Crystals that contain silicon, calculated Fermi velocity, density of states near the Fermi level, mean nearest-neighbour distance and density

The table below lists the Fermi velocity, density of states near the Fermi level, mean nearest-neighbour distance and density of 7 crystals that contain silicon, calculated with PBEsol in Quantum ESPRESSO 7.5.

```
crystal     structure  mean Fermi velocity (×10⁵ m/s)  DOS within 0.2 eV of the Fermi level (states/eV per atom)  mean nearest-neighbour distance (Å)  density (g/cm³)
ScSi             Cmcm                            4.30                                                      0.520                               2.5812            3.444
PdSiC    half-Heusler                            5.14                                                      0.470                               2.3344            6.211
Nb2SiC           R-3m                            4.83                                                      0.681                               2.3117            6.749
NbRuSi   half-Heusler                            3.22                                                      1.183                               2.5355            7.347
SiPb3           P-4m2                            6.27                                                      0.269                               2.7817            7.698
Pd2Si    antifluorite                            5.61                                                      0.578                               2.4497            8.838
TaSi             Cmmm                            8.35                                                      0.406                               2.5776           11.306
```

On the whole, the density of states near the Fermi level tended to be lower where the Fermi velocity was higher. Comparing Nb2SiC with ScSi gave an exception. Nb2SiC had a higher Fermi velocity, 4.83 ×10⁵ m/s against 4.30 ×10⁵ m/s, and still a density of states near the Fermi level that was higher, 0.681 states/eV per atom against 0.520 states/eV per atom. TaSi came out with the highest Fermi velocity, 8.35 ×10⁵ m/s, while NbRuSi had the lowest Fermi velocity, 3.22 ×10⁵ m/s.